# Crystals of space group Imm2 that contain arsenic, bulk modulus, maximum zone-centre phonon frequency without LO shift and lattice parameter a

For 11 crystals of space group Imm2 that contain arsenic I calculated the bulk modulus, maximum zone-centre phonon frequency without LO shift and lattice parameter a with PBE, running the calculations in VASP. The table lists the results. The mean atomic mass follows from the chemical formula alone, so it is not a computed result.

| crystal | bulk modulus (GPa) | max. phonon at Γ, no LO shift (cm⁻¹) | mean atomic mass (u) | a (Å) |
|---|---|---|---|---|
| Ga5Sb4As | 47.21 | 234.06 | 91.06 | 4.34 |
| GaIn2As2P | 55.39 | 305.82 | 80.03 | 4.20 |
| AlIn2SbAs2 | 50.19 | 320.02 | 88.04 | 4.36 |
| AlGa2Sb2As | 50.49 | 327.52 | 80.81 | 4.29 |
| Ga2In3As2P3 | 59.71 | 329.19 | 72.67 | 4.14 |
| Al3Sb2As | 54.34 | 332.41 | 66.56 | 4.29 |
| Al2GaSb2As | 52.15 | 335.33 | 73.69 | 4.30 |
| AlGa2As3 | 63.36 | 345.35 | 65.20 | 4.07 |
| Al2GaAs3 | 65.27 | 346.90 | 58.08 | 4.06 |
| AlGa4SbAs4 | 58.03 | 355.33 | 72.73 | 4.14 |
| Al2Ga3AsP4 | 75.82 | 430.92 | 46.20 | 3.93 |

In this table Al2Ga3AsP4 reaches the highest maximum zone-centre phonon frequency without LO shift, 430.92 cm⁻¹, while Ga5Sb4As has the lowest maximum zone-centre phonon frequency without LO shift, 234.06 cm⁻¹. The mean atomic mass and the maximum zone-centre phonon frequency without LO shift tend to run against each other: where the mean atomic mass is higher, the maximum zone-centre phonon frequency without LO shift is mostly lower.

Al2GaSb2As has a higher mean atomic mass than Ga2In3As2P3 (73.69 u against 72.67 u), yet its maximum zone-centre phonon frequency without LO shift is higher (335.33 cm⁻¹ against 329.19 cm⁻¹). Of the crystals in the table, 8 contain aluminium. Their mean maximum zone-centre phonon frequency without LO shift is 349.22 cm⁻¹, while the others average 289.69 cm⁻¹.